# Computed density, volume per atom and effective electron mass of crystals of space group C2

For 8 crystals of space group C2, the density, volume per atom and effective electron mass were calculated with LDA using GPAW 26.7.0, and the results are collected in the table. The mean atomic mass was taken from the chemical formula and was not calculated.

| crystal | density (g/cm³) | volume per atom (Å³) | mean atomic mass (u) | electron mass (mₑ) |
|---|---|---|---|---|
| V2CdHgO7 | 5.86 | 13.58 | 47.90 | 1.3 |
| BaSr2Zn3O6 | 5.61 | 14.91 | 50.39 | 0.4 |
| ScInSi2O7 | 4.31 | 11.48 | 29.81 | 0.5 |
| SiGeSe2S2 | 3.87 | 23.06 | 53.80 | 0.5 |
| SnSiO4 | 3.40 | 17.16 | 35.13 | 0.6 |
| Si2GeO6 | 3.33 | 12.46 | 24.98 | 0.5 |
| SiGeO4 | 3.08 | 14.82 | 27.45 | 0.6 |
| Si2CO6 | 3.02 | 10.03 | 18.24 | 0.5 |

On the whole, the mean atomic mass was higher where the density was higher, although the tendency was not strict. Against this tendency, V2CdHgO7 had a higher density than SiGeSe2S2 (5.86 g/cm³ against 3.87 g/cm³) but a mean atomic mass that was lower (47.90 u against 53.80 u). The lower density of SiGeSe2S2 came from its larger volume per atom. This was 23.06 Å³, compared with 13.58 Å³ for V2CdHgO7, and it outweighed the heavier atoms of SiGeSe2S2. Splitting the table gave a mean density of 3.43 g/cm³ for the 3 crystals that contain germanium and of 4.44 g/cm³ for the rest. Of the crystals in the table, V2CdHgO7 had the highest density, at 5.86 g/cm³, and Si2CO6 the lowest density, at 3.02 g/cm³.